## A table of films with (010) faces that contain oxygen with their minimum direct gap, mean nearest-neighbour distance and surface energy

The table below lists the minimum direct gap, mean nearest-neighbour distance and surface energy of 13 films with (010) faces that contain oxygen, all calculated with PBE in GPAW.

\begin{tabular}{lrrrrr}
\hline
crystal & crystal structure & film & minimum direct gap (eV) & mean nearest-neighbour distance (Å) & surface energy (J/m²) \\
\hline
YTaO4(010) & P2/c & 16.6 Å & 4.18 & 1.98 & 0.587 \\
ZrHfO4(010) & Pc & 15.9 Å & 3.79 & 2.03 & 1.226 \\
TiSiO4(010) & Pmn2\_1 & 9.0 Å & 3.11 & 1.81 & 0.552 \\
Sr2HfO4(010) & Pbam & 10.3 Å & 2.94 & 2.19 & 1.090 \\
Ta2O5(010) & Pmmn & 6.6 Å & 2.92 & 1.94 & 0.649 \\
NaAlO2(010) & Pna2\_1 & 3.5 Å & 2.60 & 1.84 & 1.335 \\
ZrO2(010) & P2\_1/c & 5.2 Å & 2.14 & 1.97 & 2.152 \\
SiGeO4(010) & Cmmm & 15.5 Å & 2.07 & 1.82 & 0.942 \\
MgSn2O3(010) & P2\_1/m & 6.0 Å & 1.73 & 2.07 & 0.478 \\
Bi4PClO4(010) & C2/m & 3.9 Å & 1.24 & 2.24 & 0.354 \\
SnO2(010) & Pbcn & 5.8 Å & 1.20 & 2.01 & 1.268 \\
HfGeO4(010) & Cmmm & 10.0 Å & 0.78 & 1.96 & 1.211 \\
Zn2CdO3(010) & Imm2 & 15.3 Å & 0.61 & 2.00 & 0.822 \\
\hline
\end{tabular}

The minimum direct gap and the mean nearest-neighbour distance do not seem to follow each other here in any clear way. Of all the crystals listed, YTaO4(010) has the largest minimum direct gap, 4.18 eV, while Zn2CdO3(010) has the smallest, 0.61 eV.